The gap between filled and empty levels and change in volume per atom below were calculated for 12 point defects in crystals that contain oxygen with r2SCAN+D3(BJ)-ATM, using the unnamed plane-wave code.

| crystal | crystal structure | defect | gap between filled and empty levels (eV) | change in volume (%) |
|---|---|---|---|---|
| InAgO2 | R-3m | Al-doped, cell of 28 atoms | 0.90 | −4.044 |
| SrBi2O6 | P-31m | Ge-doped, cell of 27 atoms | 0.00 | −3.359 |
| CaWO4 | I4_1/a | Lu-doped, cell of 24 atoms | 0.00 | −2.658 |
| Ba3SnO | Pm-3m | P-doped, cell of 35 atoms | 0.00 | −1.548 |
| ZnGa2O4 | spinel | B-doped, cell of 56 atoms | 0.00 | −1.247 |
| Cu2O | Pn-3m | 3.12% Be | 0.00 | −1.119 |
| GaAgO2 | Pna2_1 | Zn-doped, cell of 32 atoms | 0.00 | −0.520 |
| YTaO4 | C2/c | 12.5% Mo | 0.85 | −0.054 |
| In2O3 | R-3c | Se-doped, cell of 40 atoms | 0.00 | 1.197 |
| Na3InP2O8 | C2/m | Ge-doped, cell of 56 atoms | 0.75 | 1.573 |
| Sr3Al2O6 | I4/mmm | P-doped, cell of 44 atoms | 1.22 | 4.205 |
| In2Si2O7 | C2/m | Br-doped, cell of 44 atoms | 0.00 | 4.446 |

In this table, gap between filled and empty levels and change in volume per atom show no clear relation. Of all entries, Br-doped In2Si2O7 has the largest change in volume per atom (4.446 %) and Al-doped InAgO2 the smallest change in volume per atom (−4.044 %).